# Results for crystals that contain fluorine: density, mean nearest-neighbour distance and maximum zone-centre phonon frequency without LO shift

For 15 crystals that contain fluorine, density, mean nearest-neighbour distance and maximum zone-centre phonon frequency without LO shift were calculated with PET-MAD-S 1.6 using UPET 0.3.1. The results are given below. The mean atomic mass follows from the chemical formula and is therefore not an output of the calculations.

```
crystal,structure,density (g/cm³),mean nearest-neighbour distance (Å),"max. phonon at Γ, no LO shift (cm⁻¹)",mean atomic mass (u)
CaBPF10,P-62m,2.91,1.5854,1108,20.9
K2PbIF6,Fm-3m,3.57,2.4501,478,52.6
Na2CuBiF6,P4/mmm,4.20,2.2631,378,43.2
Cs2BrF,R-3m,4.20,3.2059,155,91.2
LaVN2F2,Imma,4.35,1.8847,992,42.6
Mg2MoAs2F,P-6m2,4.62,2.2350,607,52.2
AgGeF6,P-1,4.67,1.8401,672,36.8
Cs2NaAgF6,Fm-3m,4.87,2.3410,407,51.1
Ba2GeSnF12,C2/m,4.97,1.9990,636,43.4
Ba2Hf2P3F3,P-6m2,5.57,2.5481,364,78.2
MgPbF4,Pmn2_1,6.56,2.1084,492,51.2
Ag2BrF,Pmmn,6.76,2.5046,206,78.7
LuVN2F2,P-4m2,7.08,1.9949,609,48.7
HfPb3F10,Pmmm,8.42,2.3244,523,70.7
Hg2AsF,P-6m2,8.79,2.6138,216,123.8
```

A higher maximum zone-centre phonon frequency without LO shift is mostly accompanied by a smaller mean nearest-neighbour distance. The tendency does not hold for K2PbIF6 compared with Na2CuBiF6. Although the maximum zone-centre phonon frequency without LO shift of K2PbIF6 is higher (478 cm⁻¹ against 378 cm⁻¹), its mean nearest-neighbour distance, 2.4501 Å, is larger than the 2.2631 Å of Na2CuBiF6. Of all entries, CaBPF10 has the highest maximum zone-centre phonon frequency without LO shift, 1108 cm⁻¹, and Cs2BrF the lowest, 155 cm⁻¹.